# On the density of states near the Fermi level and outward shift of the neighbours of point defects in crystals that contain selenium

optB88-vdW calculations in CP2K give the density of states near the Fermi level and outward shift of the neighbours shown below for 7 point defects in crystals that contain selenium.

| crystal | crystal structure | defect | DOS within 0.4 eV of the Fermi level (states/eV per atom) | mean outward shift of neighbours (Å) |
|---|---|---|---|---|
| NbW2MoSe8 | P-6m2 | Mo-on-W antisite, cell of 36 atoms | 0.26 | 0.006 |
| HfTaSe4 | P-3m1 | Ta vacancy, cell of 23 atoms | 0.34 | -0.030 |
| TaWSe3S | P3m1 | Se-on-S antisite, cell of 24 atoms | 0.36 | 0.035 |
| Pt3Se4S2 | P3m1 | Pt vacancy (site 3 of 3), cell of 35 atoms | 0.38 | 0.053 |
| TaMoSe2S2 | P-6m2 | Se vacancy, cell of 23 atoms | 0.48 | -0.055 |
| Zr2HfTaSe8 | P2/m | Zr vacancy (site 1 of 2), cell of 23 atoms | 0.58 | -0.023 |
| NbWTeSe3 | P3m1 | W vacancy, cell of 23 atoms | 0.64 | 0.022 |

With 0.053 Å, the Pt vacancy in Pt3Se4S2 tops the table in outward shift of the neighbours. At the bottom is the Se vacancy in TaMoSe2S2, with -0.055 Å. Here the density of states near the Fermi level and the outward shift of the neighbours are not clearly related.